Using PBEsol+SOC in VASP, the maximum atomic orbital moment and maximum atomic spin moment were calculated for 6 point defects in crystals that contain lanthanum, and these values make up the table below. For the structures, I used geometries that had been relaxed earlier with PBEsol.

```
crystal    crystal structure                      defect  max. orbital moment of an atom (μB)  max. spin moment of an atom (μB)
LaNbO4                I4_1/a                      25% Ce                                0.596                              0.86
BaLaAlS4              P2_1/m  Gd-doped, cell of 28 atoms                                0.038                              6.73
LaBr3                 P6_3/m                     16.7% O                                0.036                              0.34
LaAlO3                  R-3c   V-doped, cell of 40 atoms                                0.029                              1.81
La2TaNbO8                 C2  As-doped, cell of 24 atoms                                0.026                              0.33
La2O3                  P-3m1   V-doped, cell of 45 atoms                                0.002                              1.69
```

There is no clear link between the maximum atomic orbital moment and the maximum atomic spin moment in the data collected here. At 0.596 μB, the maximum atomic orbital moment of LaNbO4 with 25% Ce is the largest in the table, whereas V-doped La2O3 has the smallest maximum atomic orbital moment, with 0.002 μB.